### Computed distance to the site's neighbours, change in volume per atom and substitution energy for point defects in crystals that contain indium

The table gives the distance to the site's neighbours, change in volume per atom and substitution energy calculated for 18 point defects in crystals that contain indium. The calculations were performed with the unnamed plane-wave code at the r2SCAN level.

```json
[
  {"crystal": "GaInSe3", "crystal structure": "R32", "defect": "Al-doped, cell of 30 atoms", "mean distance to neighbours (Å)": 2.5885, "change in volume (%)": -0.4, "substitution energy (eV)": -1.1},
  {"crystal": "In2SnBi2", "crystal structure": "C2/m", "defect": "Mg-doped, cell of 30 atoms", "mean distance to neighbours (Å)": 3.0365, "change in volume (%)": 0.1, "substitution energy (eV)": -0.2},
  {"crystal": "InPd3", "crystal structure": "I4/mmm", "defect": "Sn-doped, cell of 32 atoms", "mean distance to neighbours (Å)": 2.8286, "change in volume (%)": 0.0, "substitution energy (eV)": 0.0},
  {"crystal": "GaIn", "crystal structure": "CsCl type", "defect": "Zn-doped, cell of 32 atoms", "mean distance to neighbours (Å)": 3.0084, "change in volume (%)": -0.5, "substitution energy (eV)": 0.0},
  {"crystal": "InCuSe2", "crystal structure": "I-42d", "defect": "Ag-doped, cell of 40 atoms", "mean distance to neighbours (Å)": 2.6263, "change in volume (%)": 1.3, "substitution energy (eV)": 0.2},
  {"crystal": "Th3In5", "crystal structure": "Cmcm", "defect": "Hg-doped, cell of 32 atoms", "mean distance to neighbours (Å)": 3.2640, "change in volume (%)": -0.2, "substitution energy (eV)": 0.2},
  {"crystal": "Al2InSb3", "crystal structure": "Cm", "defect": "Mg-doped, cell of 24 atoms", "mean distance to neighbours (Å)": 2.7763, "change in volume (%)": 1.0, "substitution energy (eV)": 0.2},
  {"crystal": "In4CuAg3Te8", "crystal structure": "P-4", "defect": "Tl-doped, cell of 32 atoms", "mean distance to neighbours (Å)": 2.8954, "change in volume (%)": 0.5, "substitution energy (eV)": 0.8},
  {"crystal": "In3SbAs2", "crystal structure": "Pm", "defect": "Ge-doped, cell of 24 atoms", "mean distance to neighbours (Å)": 2.6283, "change in volume (%)": -2.0, "substitution energy (eV)": 0.9},
  {"crystal": "InCuTe2", "crystal structure": "I-42d", "defect": "Pb-doped, cell of 32 atoms", "mean distance to neighbours (Å)": 3.0122, "change in volume (%)": 1.3, "substitution energy (eV)": 0.9},
  {"crystal": "GaInCuAgSe4", "crystal structure": "I-4", "defect": "Tl-doped, cell of 32 atoms", "mean distance to neighbours (Å)": 2.7045, "change in volume (%)": 0.6, "substitution energy (eV)": 1.1},
  {"crystal": "InBSbN", "crystal structure": "R3m", "defect": "C-doped, cell of 28 atoms", "mean distance to neighbours (Å)": 1.5677, "change in volume (%)": 0.1, "substitution energy (eV)": 1.1},
  {"crystal": "AlIn2As3", "crystal structure": "P3m1", "defect": "Ge-doped, cell of 48 atoms", "mean distance to neighbours (Å)": 2.5958, "change in volume (%)": 0.0, "substitution energy (eV)": 1.4},
  {"crystal": "Sc3InN2", "crystal structure": "P6_3/mmc", "defect": "C-doped, cell of 36 atoms", "mean distance to neighbours (Å)": 2.2585, "change in volume (%)": 0.9, "substitution energy (eV)": 2.5},
  {"crystal": "InAs", "crystal structure": "zinc blende", "defect": "P-doped, cell of 32 atoms", "mean distance to neighbours (Å)": 2.5393, "change in volume (%)": -0.4, "substitution energy (eV)": 2.6},
  {"crystal": "InAlN2", "crystal structure": "Cm", "defect": "C-doped, cell of 32 atoms", "mean distance to neighbours (Å)": 2.0811, "change in volume (%)": 0.8, "substitution energy (eV)": 3.7},
  {"crystal": "Sc3InO", "crystal structure": "Pm-3m", "defect": "P-doped, cell of 35 atoms", "mean distance to neighbours (Å)": 2.4087, "change in volume (%)": 4.2, "substitution energy (eV)": 4.0},
  {"crystal": "InN", "crystal structure": "wurtzite", "defect": "Se-doped, cell of 48 atoms", "mean distance to neighbours (Å)": 2.1001, "change in volume (%)": 0.2, "substitution energy (eV)": 4.5}
]
```

A tendency for the substitution energy to be lower in crystals whose distance to the site's neighbours is larger can be seen in the table. An exception is found for Pb-doped InCuTe2 and Al-doped GaInSe3. The distance to the site's neighbours of Pb-doped InCuTe2 is larger (3.0122 Å against 2.5885 Å), yet its substitution energy is higher (0.9 eV against -1.1 eV). Although Al-doped GaInSe3 and Ge-doped AlIn2As3 have nearly equal values of the distance to the site's neighbours, 2.5885 Å and 2.5958 Å, the substitution energy is -1.1 eV for Al-doped GaInSe3 and 1.4 eV for Ge-doped AlIn2As3. The substitution energy ranges from -1.1 eV for Al-doped GaInSe3 to 4.5 eV for Se-doped InN.

All defects are neutral, and their energies refer to atoms exchanged with the pure elements.